This table covers 13 point defects in crystals that contain barium. Their maximum atomic spin moment and gap between filled and empty levels were calculated in SIESTA at the PBEsol level. Prior to these calculations, each structure was relaxed using r2SCAN.

\begin{tabular}{lrrrr}
\hline
crystal & crystal structure & defect & max. spin moment of an atom (μB) & gap between filled and empty levels (eV) \\
\hline
Ba4Zr3O10 & I4/mmm & Cs-doped, cell of 34 atoms & 0.31 & 0.00 \\
Ba2LaRuO6 & P-1 & F-doped, cell of 40 atoms & 1.77 & 0.00 \\
Ba2LaNbO6 & C2/m & La vacancy, cell of 39 atoms & 0.57 & 0.00 \\
Ba3SrMo4O16 & P1 & N-doped, cell of 48 atoms & 0.66 & 0.48 \\
BaO2 & I4/mmm & Y-doped, cell of 24 atoms & 0.54 & 0.95 \\
Ba2LaTaO6 & Pmm2 & La-on-Ba antisite, cell of 30 atoms & 0.25 & 0.03 \\
BaNaZrNbO6 & F-43m & O interstitial, cell of 31 atoms & 1.34 & 0.63 \\
Ba2TaBiO6 & R-3 & Ta-on-Bi antisite, cell of 40 atoms & 0.95 & 0.00 \\
K2BaMgP2O8 & P-3m1 & Sn-doped, cell of 42 atoms & 0.54 & 0.35 \\
BaSi6N8O & Imm2 & V-doped, cell of 32 atoms & 0.91 & 0.44 \\
BaWO4 & I4\_1/a & N-doped, cell of 24 atoms & 0.66 & 0.32 \\
BaS & rock salt & S vacancy, cell of 31 atoms & 0.00 & 0.00 \\
Ba3Nb2O8 & R-3m & Sn-doped, cell of 26 atoms & 0.25 & 0.00 \\
\hline
\end{tabular}

Taken as a group, the 3 crystals that contain lanthanum have a mean gap between filled and empty levels of 0.01 eV, while the others have one of 0.32 eV. Here the gap between filled and empty levels does not follow the maximum atomic spin moment in any obvious way.